Calculations with PBE0 in PySCF 2.15.1 gave the band gaps of the 18 crystals of space group P3m1 in this table. A separate method, PBEsol, was used to relax the structures first. The mean atomic mass is not a calculated result. It follows from the formula.

```
crystal   mean atomic mass (u)  band gap (eV)
GaBN2                     27.1          5.495
ScBN2                     20.9          3.889
CdZnS2                    60.5          3.015
Si3SnC4                   31.4          2.710
LiGaS2                    35.2          2.367
AlB2PN2                   17.9          2.323
YInN2                     57.9          2.197
GaInP2                    61.6          2.161
Si5Ge3                    44.8          1.853
AlB2SbP2                  38.7          1.731
GaBP2                     35.6          1.730
Al2SbAs                   62.7          1.618
In3AsP2                   80.2          1.553
GaAlSb2                   85.1          1.460
Al3SbP2                   44.1          1.437
SiGe7                     67.1          1.218
ZnCdTeSe                  96.1          1.194
In4AsN3                   72.0          0.000
```

The largest band gap belongs to GaBN2, at 5.495 eV, and the smallest band gap to In4AsN3, at 0.000 eV. Where the mean atomic mass is higher, the band gap tends to be smaller.

The tendency does not hold for CdZnS2 against GaBP2. With a mean atomic mass of 60.5 u against 35.6 u, CdZnS2 still has a band gap of 3.015 eV, which is larger than the 1.730 eV of GaBP2. For the 5 crystals that contain boron, the mean band gap is 3.034 eV. For the rest it is 1.753 eV.